# Calculated densities of states near the Fermi level for crystals of four elements

I ran PBE calculations in GPAW 26.7.0 for 15 crystals of four elements, and the table collects the resulting densities of states near the Fermi level. The geometries were relaxed beforehand, using PBEsol. I include the mean atomic mass for reference. It depends only on the formula.

```
crystal      structure  mean atomic mass (u)  DOS within 0.2 eV of the Fermi level (states/eV per atom)
NiPt3Si3Ge          Pm                 100.1                                                       0.28
AlIn2Sb2P         P3m1                  88.5                                                       0.06
Mn2CoIrGe2       P-6m2                  84.4                                                       0.70
Co2Ir2Si3Ge         Pm                  82.4                                                       0.35
Ga4NiCu4Ir        P4mm                  78.4                                                       0.42
Hf2V2Si3Ge          Pm                  77.0                                                       0.68
Ga3SbAsP          P3m1                  72.8                                                       0.03
Li2Ga2HgAs        P3m1                  71.5                                                       0.19
Fe2NiMo2Si4       P3m1                  52.7                                                       0.83
Sc6AlHgC2       P4/mmm                  52.1                                                       0.71
Zr2TiNiSi4          Pm                  50.2                                                       0.53
NbVPC            P-6m2                  46.7                                                       0.39
ZrVSiC          P4/mmm                  45.6                                                       0.59
Sc2CuGeN4        P-6m2                  35.3                                                       0.45
MgCuH3F           Amm2                  18.3                                                       0.08
```

Here the mean atomic mass and the density of states near the Fermi level appear to go their own ways. Of all the crystals in the table, Fe2NiMo2Si4 has the highest density of states near the Fermi level, 0.83 states/eV per atom. The lowest density of states near the Fermi level, 0.03 states/eV per atom, belongs to Ga3SbAsP. Splitting the table in two, I get a mean density of states near the Fermi level of 0.16 states/eV per atom for the 3 crystals that contain phosphorus and of 0.48 states/eV per atom for the rest.